The table lists the bulk modulus, volume per atom and longitudinal speed of sound of 7 crystals of space group R-3m. All values were calculated with PET-OMat-S in UPET 0.3.1.

```json
[
  {"crystal": "PrY", "bulk modulus (GPa)": 33.95, "volume per atom (Å³)": 34.1, "longitudinal speed of sound (km/s)": 3.217},
  {"crystal": "Ge3SnTe4", "bulk modulus (GPa)": 41.47, "volume per atom (Å³)": 28.4, "longitudinal speed of sound (km/s)": 3.528},
  {"crystal": "KAsS2", "bulk modulus (GPa)": 46.03, "volume per atom (Å³)": 23.5, "longitudinal speed of sound (km/s)": 5.175},
  {"crystal": "CoPdSe2", "bulk modulus (GPa)": 84.96, "volume per atom (Å³)": 18.6, "longitudinal speed of sound (km/s)": 4.081},
  {"crystal": "Ti2SiC", "bulk modulus (GPa)": 157.97, "volume per atom (Å³)": 13.1, "longitudinal speed of sound (km/s)": 7.879},
  {"crystal": "Cu4Ru", "bulk modulus (GPa)": 163.88, "volume per atom (Å³)": 12.4, "longitudinal speed of sound (km/s)": 5.118},
  {"crystal": "Li2Cr3SO8", "bulk modulus (GPa)": 120.42, "volume per atom (Å³)": 10.4, "longitudinal speed of sound (km/s)": 7.450}
]
```

A trend links the two properties. When the bulk modulus is higher, the volume per atom is usually smaller. Ti2SiC and Li2Cr3SO8 go against this trend. The bulk modulus of Ti2SiC is higher (157.97 GPa against 120.42 GPa). Yet its volume per atom is larger: 13.1 Å³ against 10.4 Å³.